The data set contains 8 oxygen vacancies. For each, the outward shift of the neighbours and maximum atomic spin moment were calculated with PBEsol, using VASP 6.6.1.

```
crystal   crystal structure                                              defect  mean outward shift of neighbours (Å)  max. spin moment of an atom (μB)
MnO               rock salt                         O vacancy, cell of 31 atoms                                 -0.09                              4.13
InFe3O6                  R3           O vacancy (site 2 of 2), cell of 39 atoms                                  0.00                              3.71
Ta2CoO6            P4_2/mnm           O vacancy (site 1 of 2), cell of 35 atoms                                  0.14                              2.38
Ba2CoWO6              Fm-3m                         O vacancy, cell of 29 atoms                                  0.11                              2.36
CrO2               P4_2/mnm                         O vacancy, cell of 23 atoms                                  0.18                              2.31
HfVO4                  Cmmm  O vacancy (next to 2 Hf and 1 V), cell of 23 atoms                                  0.12                              1.54
VO2                P4_2/mnm                         O vacancy, cell of 23 atoms                                  0.32                              1.32
HfTi3O8                P2/m           O vacancy (site 3 of 4), cell of 23 atoms                                  0.20                              0.44
```

Of the crystals listed, the O vacancy in MnO has the largest maximum atomic spin moment (4.13 μB) and the O vacancy in HfTi3O8 the smallest (0.44 μB). The maximum atomic spin moment and the outward shift of the neighbours broadly move in opposite directions: where the maximum atomic spin moment is larger, the outward shift of the neighbours is usually smaller. One case that departs from this is the O vacancy in Ta2CoO6, whose maximum atomic spin moment of 2.38 μB exceeds the 2.36 μB of the O vacancy in Ba2CoWO6, while its outward shift of the neighbours of 0.14 Å is larger than the 0.11 Å of the O vacancy in Ba2CoWO6.